UPET calculations at the PET-OMat-S level provide the shear modulus and longitudinal speed of sound listed here for 9 crystals that contain boron.

| crystal | shear modulus (GPa) | longitudinal speed of sound (km/s) |
|---|---|---|
| AlPd6BBi (P-6) | 30 | 4.053 |
| Cd3Ge3B2C2 (P-6m2) | 21 | 4.231 |
| AlB3Bi2As2 (Cm) | 45 | 4.559 |
| YInB2N4 (Cm) | 36 | 5.928 |
| TaB2 (R-3m) | 198 | 6.810 |
| CoNiB (Aem2) | 106 | 6.995 |
| B3SbAsP (P3m1) | 104 | 7.290 |
| ScNi3B2 (P6/mmm) | 109 | 7.376 |
| FeB2 (P6/mmm) | 102 | 7.538 |

Where the longitudinal speed of sound is higher, the shear modulus tends to be higher too. One exception is FeB2: its longitudinal speed of sound is higher than that of TaB2 (7.538 km/s against 6.810 km/s), yet its shear modulus is lower (102 GPa against 198 GPa). Of all entries, FeB2 has the highest longitudinal speed of sound, at 7.538 km/s, and AlPd6BBi the lowest, at 4.053 km/s.